The workflow computed lattice parameter a and minimum optical phonon frequency for 9 crystals of space group P-4m2 that contain tellurium. It used MACE-MPA-0 as the method and MACE as the program. The results are collected in the following table.

| crystal | a (Å) | min. optical phonon at Γ (cm⁻¹) |
|---|---|---|
| Zr2FeBiTe2 | 3.93 | −40.45 |
| CdHgTeS | 4.45 | 18.83 |
| Hg2TeSe | 4.59 | 20.56 |
| TlCuTe2 | 4.53 | 32.51 |
| Zn3CdTe2Se2 | 4.29 | 32.75 |
| Cd2TeSe | 4.55 | 35.56 |
| Ga3CuP2Te2 | 4.05 | 49.24 |
| MgZnTe2 | 4.48 | 51.00 |
| Zr2InBiTe2 | 4.15 | 58.50 |

Knowing the lattice parameter a of a crystal in this table says little about its minimum optical phonon frequency. For Zr2InBiTe2, the minimum optical phonon frequency is 58.50 cm⁻¹. No other crystal in the table reaches this value. At the other end, Zr2FeBiTe2 has the lowest minimum optical phonon frequency, −40.45 cm⁻¹. The phonon table lists imaginary frequencies as negative numbers. Where such a value appears, the structure is not stable as given.